The table lists 12 crystals that contain platinum. For each, it gives the maximum atomic spin moment and density of states near the Fermi level. All values were calculated with WC in SIESTA 5.4.2. The crystal structures were relaxed beforehand with PBEsol.

```
crystal	structure	max. spin moment of an atom (μB)	DOS within 0.2 eV of the Fermi level (states/eV per atom)
Ni2Pt	CdI2 type	0.73	1.56
Ni2PdPt	C2/m	0.79	1.48
Co2Ni2PdPt3	P4mm	1.92	1.26
MnNi3Pt2	P4/mmm	3.47	1.22
Fe2Ni3Pt	P4/mmm	2.73	1.02
Fe2CoPtB2	Cm	2.33	0.80
Fe2CoPt	Cmcm	2.77	0.78
CoCu2Pt2	R3m	1.77	0.78
FePt	R-3m	2.88	0.77
Fe2Ni5Pt	Cmmm	2.89	0.73
Fe2PdPt	Pmmm	2.92	0.64
CrPtTe2	P-3m1	3.42	0.64
```

CoCu2Pt2 and FePt have nearly the same density of states near the Fermi level: 0.78 states/eV per atom and 0.77 states/eV per atom. Their maximum atomic spin moment differs clearly: 1.77 μB and 2.88 μB. There is an inverse trend here. Where the density of states near the Fermi level is higher, the maximum atomic spin moment is mostly smaller.

MnNi3Pt2 and FePt break this trend. MnNi3Pt2 has the higher density of states near the Fermi level of the two, 1.22 states/eV per atom against 0.77 states/eV per atom. Yet its maximum atomic spin moment is larger: 3.47 μB against 2.88 μB. Consider the crystals that contain nickel. There are 6 of them. On average their density of states near the Fermi level is 1.21 states/eV per atom, against 0.73 states/eV per atom for the others.